We calculated the Drude plasma energy and electron–phonon coupling constant of 12 crystals that contain silver with PBEsol, using the unnamed code, and collected the results in the table below.

```
crystal  structure  Drude plasma energy (eV)  electron–phonon coupling λ
Cu3Ag       I4/mmm                      8.80                       0.139
InAg3       I4/mmm                      8.64                       0.297
Cu2Ag       I4/mmm                      8.55                       0.150
Ag2Au         R-3m                      8.48                       0.155
AgAu          P3m1                      8.44                       0.168
AgAu3         Pmm2                      8.23                       0.200
InAg3        P-3m1                      8.18                       0.320
CdAg2         R-3m                      8.13                       0.226
Ag3Sb        P-3m1                      8.05                       0.583
AgAu5          R32                      8.05                       0.197
AlAg          Pmmn                      6.48                       0.246
AgPt2Ru       P3m1                      5.35                       0.576
```

Broadly speaking, the crystals whose electron–phonon coupling constant is larger are the ones whose Drude plasma energy is lower. For InAg3 (I4/mmm) against AgAu5 it works the other way: the larger electron–phonon coupling constant belongs to InAg3 (I4/mmm) (0.297 against 0.197), but the Drude plasma energy of InAg3 (I4/mmm) is higher (8.64 eV against 8.05 eV).

Looking at the Drude plasma energy, Cu3Ag comes out on top with 8.80 eV, and AgPt2Ru comes last with 5.35 eV. A good pair to compare is Ag3Sb and AgPt2Ru. Their electron–phonon coupling constants are close, at 0.583 and 0.576, while their Drude plasma energies are well apart, at 8.05 eV and 5.35 eV.